**A table of electron affinity, minimum direct gap and ionisation energy for films that contain aluminium**

The values in the following table, the electron affinity, minimum direct gap and ionisation energy of 8 films that contain aluminium, were obtained from PBEsol calculations in GPAW 26.7.0. The calculations use crystal structures that had already been relaxed with another method, r2SCAN.

```
crystal         crystal structure    film  electron affinity (eV)  minimum direct gap (eV)  ionisation energy (eV)
AlGa4P5(100)                 Imm2   5.8 Å                     5.1                     0.72                    5.53
AlGa2P3(100)                   C2  17.3 Å                     4.3                     1.10                    5.37
GaAlAs2(100)               Pmn2_1   8.0 Å                     4.0                     1.16                    5.12
Al2SbP(11-20)                 R3m   8.3 Å                     4.2                     1.23                    5.17
Al3Ga2P5(010)                  Cm   7.7 Å                     4.2                     1.54                    5.55
AlGaInP3(010)                  Cm   7.9 Å                     4.0                     1.57                    5.43
AlInAsP(11-20)               P3m1   4.1 Å                     3.5                     2.16                    5.55
AlN(110)              zinc blende   7.8 Å                     3.1                     2.66                    5.47
```

The minimum direct gap and the electron affinity largely run against each other: a larger minimum direct gap usually comes with a smaller electron affinity. Not every pair fits, however. Compared with GaAlAs2(100), Al3Ga2P5(010) has the larger minimum direct gap, 1.54 eV against 1.16 eV, and still its electron affinity of 4.2 eV is larger than the 4.0 eV of GaAlAs2(100).